## Computed density and mean nearest-neighbour distance, crystals of space group I4/mmm

Scope: 10 crystals of space group I4/mmm. Quantities: density and mean nearest-neighbour distance. Method: SevenNet-l3i5, run in SevenNet 0.13.0. No calculation is needed for the mean atomic mass, which follows from the formula.

| crystal | mean atomic mass (u) | density (g/cm³) | mean nearest-neighbour distance (Å) |
|---|---|---|---|
| V2O5 | 26.0 | 2.67 | 1.8139 |
| YSc2In2N5 | 47.8 | 6.16 | 2.2978 |
| La2TeO2 | 87.5 | 6.43 | 2.6328 |
| Zn2SnO3 | 49.6 | 6.49 | 2.1404 |
| La2NiO4 | 57.2 | 6.92 | 2.1388 |
| Sr2IrO4 | 61.6 | 7.17 | 2.1387 |
| Cr2In | 72.9 | 8.36 | 2.5452 |
| Zr2HfC3 | 66.2 | 8.47 | 2.3467 |
| Hf2PdH2 | 93.1 | 12.21 | 2.2378 |
| Pt2Ge | 154.3 | 14.73 | 2.5896 |

As a rule, the mean atomic mass is higher for the crystals whose mean nearest-neighbour distance is larger. The tendency does not hold for YSc2In2N5 and Sr2IrO4. Although YSc2In2N5 has the larger mean nearest-neighbour distance, 2.2978 Å against 2.1387 Å, its mean atomic mass of 47.8 u is lower than the 61.6 u of Sr2IrO4. Cr2In also runs against the tendency. Its mean nearest-neighbour distance is larger than that of Hf2PdH2 (2.5452 Å against 2.2378 Å), yet its mean atomic mass is lower than that of Hf2PdH2 (72.9 u against 93.1 u). La2TeO2 has the largest mean nearest-neighbour distance in the table, 2.6328 Å, and V2O5 the smallest, 1.8139 Å.